### Distance to the site's neighbours and change in volume per atom across point defects in crystals that contain nitrogen

What we had here were 10 point defects in crystals that contain nitrogen, and for each of them we calculated the distance to the site's neighbours and change in volume per atom with GFN1-xTB, using tblite.

```json
[
  {"crystal": "Ti3CN2", "crystal structure": "C2/m", "defect": "F-doped, cell of 36 atoms", "mean distance to neighbours (Å)": 2.2528, "change in volume (%)": 1.219},
  {"crystal": "Ti2N", "crystal structure": "I4_1/amd", "defect": "Zr-doped, cell of 30 atoms", "mean distance to neighbours (Å)": 2.1296, "change in volume (%)": -0.067},
  {"crystal": "Ti2CN", "crystal structure": "P4/mmm", "defect": "Zr-doped, cell of 32 atoms", "mean distance to neighbours (Å)": 2.1999, "change in volume (%)": 0.724},
  {"crystal": "B4PN3", "crystal structure": "Cm", "defect": "C-doped, cell of 40 atoms", "mean distance to neighbours (Å)": 1.4884, "change in volume (%)": 2.395},
  {"crystal": "HfTi4N5", "crystal structure": "I4/m", "defect": "25% Zr", "mean distance to neighbours (Å)": 2.1434, "change in volume (%)": -0.025},
  {"crystal": "ZrTi4N5", "crystal structure": "I4/m", "defect": "P-doped, cell of 30 atoms", "mean distance to neighbours (Å)": 2.3526, "change in volume (%)": 4.841},
  {"crystal": "B3AsN2", "crystal structure": "P3m1", "defect": "Se-doped, cell of 24 atoms", "mean distance to neighbours (Å)": 1.9798, "change in volume (%)": 1.591},
  {"crystal": "BN", "crystal structure": "zinc blende", "defect": "O-doped, cell of 54 atoms", "mean distance to neighbours (Å)": 1.7233, "change in volume (%)": 1.983},
  {"crystal": "B2PN", "crystal structure": "Cm", "defect": "C-doped, cell of 24 atoms", "mean distance to neighbours (Å)": 1.6574, "change in volume (%)": -0.113},
  {"crystal": "ScGa5N6", "crystal structure": "R3", "defect": "O-doped, cell of 24 atoms", "mean distance to neighbours (Å)": 2.1204, "change in volume (%)": 2.760}
]
```

Here distance to the site's neighbours did not follow change in volume per atom in either direction in any clear way. For change in volume per atom, the range ran from -0.113 % for C-doped B2PN up to 4.841 % for P-doped ZrTi4N5.